### Crystals that contain hafnium with their computed effective electron mass and density

This entry collects 11 crystals that contain hafnium. For each one, the effective electron mass and density were calculated with AM05, and the runs were done in VASP.

```
crystal       structure  electron mass (mₑ)  density (g/cm³)
HfSnC2            P-4m2               0.301             8.37
HfSiC2             P3m1               0.332             7.41
ZrHf3Se8          P-42m               0.367             7.57
ZrHfSn2O6           R3m               0.406             6.99
HfPN3              Amm2               0.529             5.89
HfSiO4             Cmmm               0.539             7.41
HfPdGe     half-Heusler               0.641            10.72
Zr3HfO8           P-4m2               0.818             7.27
HfSnO4             Pmma               0.830             4.93
ZrHfSn2O8          Pmm2               0.911             4.29
HfTiO4           Pmc2_1               1.413             4.36
```

The largest effective electron mass in the table belongs to HfTiO4, at 1.413 mₑ. At the other end, HfSnC2 has the smallest effective electron mass, at 0.301 mₑ. By and large, the density and the effective electron mass move in opposite directions here: where the density is higher, the effective electron mass is usually smaller. Compare HfPdGe with HfSiC2. The density is 10.72 g/cm³ for HfPdGe and 7.41 g/cm³ for HfSiC2, so HfPdGe has the higher density. Even so, its effective electron mass is larger: 0.641 mₑ against 0.332 mₑ.